Formation energy, density and mean nearest-neighbour distance across crystals of space group P-6m2

For 8 crystals of space group P-6m2 I calculated the formation energy, density and mean nearest-neighbour distance with PET-OMat-S, using UPET 0.3.1, and collected the results below.

| crystal | formation energy (eV/atom) | density (g/cm³) | mean nearest-neighbour distance (Å) |
|---|---|---|---|
| Cu7Ag | 0.2703 | 8.29 | 2.393 |
| Ti7Nb2 | 0.0449 | 5.50 | 2.717 |
| VCo2Pd2Ge | -0.0315 | 9.26 | 2.453 |
| MnAl9CdMo | -0.0368 | 4.18 | 2.639 |
| TiNi6SiGe5 | -0.3588 | 7.72 | 2.430 |
| TaMoB4 | -0.5138 | 9.31 | 1.947 |
| VWN2 | -0.7943 | 11.42 | 2.130 |
| Ta4VN5 | -1.1720 | 13.32 | 2.198 |

Crystals with a higher density mostly have a smaller mean nearest-neighbour distance, though not in every case. Ta4VN5 and TaMoB4 go against this. Ta4VN5 has the higher density of the two (13.32 g/cm³ against 9.31 g/cm³), yet its mean nearest-neighbour distance is larger: 2.198 Å against 1.947 Å.